**Table of surface energy, band gap and electron affinity for films with (001) faces that contain oxygen**

This table covers 16 films with (001) faces that contain oxygen. It gives their surface energy, band gap and electron affinity, calculated with r2SCAN. The program was VASP.

\begin{tabular}{lrrrrr}
\hline
crystal & crystal structure & film & surface energy (J/m²) & band gap (eV) & electron affinity (eV) \\
\hline
BaWO4(001) & I4\_1/a & 12.5 Å & 0.446 & 5.0 & 2.2 \\
TaFeO4(001) & P2\_1/c & 5.1 Å & 1.192 & 1.3 & 5.4 \\
ZrTiO4(001) & P2\_1 & 15.3 Å & 2.650 & 2.9 & 1.2 \\
LiNbO3(001) & C2/c & 9.8 Å & 2.320 & 3.2 & 3.3 \\
Al2Ga2GeO8(001) & C2/m & 7.6 Å & 1.439 & 2.0 & 5.0 \\
ZnSi2SnO6(001) & C2/c & 5.1 Å & 0.690 & 4.5 & 2.6 \\
ScTaO4(001) & P2\_1 & 5.1 Å & 1.917 & 3.6 & 1.1 \\
BaO2(001) & I4/mmm & 6.8 Å & 0.338 & 3.0 & 1.6 \\
ThGeO4(001) & I4\_1/a & 8.6 Å & 1.078 & 4.5 & 2.6 \\
NaSbO2(001) & C2/c & 10.9 Å & 0.475 & 2.0 & 2.9 \\
MgO(001) & rock salt & 10.5 Å & 1.103 & 4.3 & 1.2 \\
Li2SO4(001) & P2\_1/c & 7.9 Å & 0.318 & 6.6 & 0.7 \\
YCrO3(001) & Pnma & 10.4 Å & 1.788 & 1.4 & 3.2 \\
Th2CeO6(001) & Immm & 11.7 Å & 1.375 & 1.9 & 2.7 \\
Sb2O3(001) & Pccn & 10.8 Å & 0.824 & 2.1 & 3.3 \\
MgZnO2(001) & I4\_1/amd & 6.4 Å & 0.944 & 1.8 & 2.7 \\
\hline
\end{tabular}

As a rule, the electron affinity is smaller where the band gap is larger. The rule is not strict. Not every pair fits. For BaWO4(001) the band gap is 5.0 eV and the electron affinity is 2.2 eV. For ScTaO4(001) they are 3.6 eV and 1.1 eV. The electron affinity of BaWO4(001) is larger, although its band gap is larger. The band gap is largest for Li2SO4(001), 6.6 eV, and smallest for TaFeO4(001), 1.3 eV.